# Comparing Drude plasma energy, c-axis product of resistivity and mean free path and transverse speed of sound across crystals that contain strontium

Below are 6 crystals that contain strontium. Their Drude plasma energy, c-axis product of resistivity and mean free path and transverse speed of sound come from calculations with PBEsol in the unnamed plane-wave code.

| crystal | Drude plasma energy (eV) | c-axis product of resistivity and mean free path (×10⁻¹⁶ Ω m²) | transverse speed of sound (km/s) |
|---|---|---|---|
| SrZnCuGe2 (I-4m2) | 4.77 | 22.0 | 2.7 |
| SrNiGe3 (I4mm) | 4.84 | 20.3 | 2.6 |
| SrGa2Ir3 (P6/mmm) | 5.52 | 6.9 | 2.5 |
| SrAgO2 (P4/mmm) | 4.53 | 651.7 | 2.8 |
| SrSi2 (R-3m) | 2.30 | 39.3 | 3.6 |
| SrPdGe3 (I4mm) | 5.17 | 20.4 | 2.2 |

There is a trend in the table. Crystals with a higher transverse speed of sound tend to have a lower Drude plasma energy. The trend does not hold for SrGa2Ir3 and SrPdGe3. SrGa2Ir3 has a transverse speed of sound of 2.5 km/s and SrPdGe3 one of 2.2 km/s. Still, the Drude plasma energy of SrGa2Ir3 is higher: 5.52 eV against 5.17 eV. The highest transverse speed of sound belongs to SrSi2, with 3.6 km/s. The lowest transverse speed of sound belongs to SrPdGe3, with 2.2 km/s. Taking only the 3 crystals that contain germanium, the mean transverse speed of sound is 2.5 km/s. Taking all the others, it is 3.0 km/s.